The table lists the volume per atom and net spin moment per atom of 9 crystals of four elements, calculated with optB88-vdW in SIESTA 5.4.2. The mean atomic mass column is derived from each formula rather than computed.

| crystal | structure | mean atomic mass (u) | volume per atom (Å³) | net moment per atom (μB) |
|---|---|---|---|---|
| MgV2ZnF10 | C2 | 27.25 | 12.58 | 0.29 |
| MgZnCo2F10 | C2 | 28.40 | 12.32 | 0.57 |
| Sr3Ti2RuO9 | P-3m1 | 40.24 | 12.20 | 0.13 |
| NaCoCuS2 | P3m1 | 41.92 | 17.02 | 0.49 |
| SrCaRu2O6 | I-42m | 42.58 | 12.04 | 0.36 |
| Rb2ZnNiCl6 | P-3m1 | 50.77 | 24.76 | 0.20 |
| FeCu3Se2S2 | Cmm2 | 58.57 | 19.88 | 0.38 |
| Mn2CdHgS4 | P3m1 | 68.89 | 24.23 | 1.25 |
| Ni3Pt2RuSi6 | P4mm | 69.65 | 13.41 | 0.04 |

At 1.25 μB, the net spin moment per atom of Mn2CdHgS4 is the largest in the set, and at 0.04 μB, that of Ni3Pt2RuSi6 is the smallest. Across the table, the net spin moment per atom says little about the volume per atom. A mean net spin moment per atom of 0.71 μB holds for the 3 crystals that contain sulfur. The remaining ones average 0.27 μB.